In what follows, 14 crystals with the zinc-blende structure are compared by their density and minimum direct gap, all calculated with r2SCAN in the unnamed code.

```
crystal,density (g/cm³),minimum direct gap (eV)
CuI,5.79,1.67
PbTe,5.75,1.37
CdTe,5.65,1.16
ZnTe,5.61,1.78
InAs,5.53,0.08
GaSb,5.51,0.41
GaAs,5.28,0.97
ZnSe,5.27,1.87
BeTe,5.01,4.04
AlSb,4.19,2.03
GaP,4.13,2.36
BaS,3.23,3.70
AlP,2.34,3.91
KF,1.91,5.95
```

Across the table, the density is highest for CuI (5.79 g/cm³) and lowest for KF (1.91 g/cm³). In general, a higher density goes with a smaller minimum direct gap, though not in every case. An exception appears with CuI and InAs. Although CuI has the higher density (5.79 g/cm³ against 5.53 g/cm³), its minimum direct gap of 1.67 eV is larger than the 0.08 eV of InAs.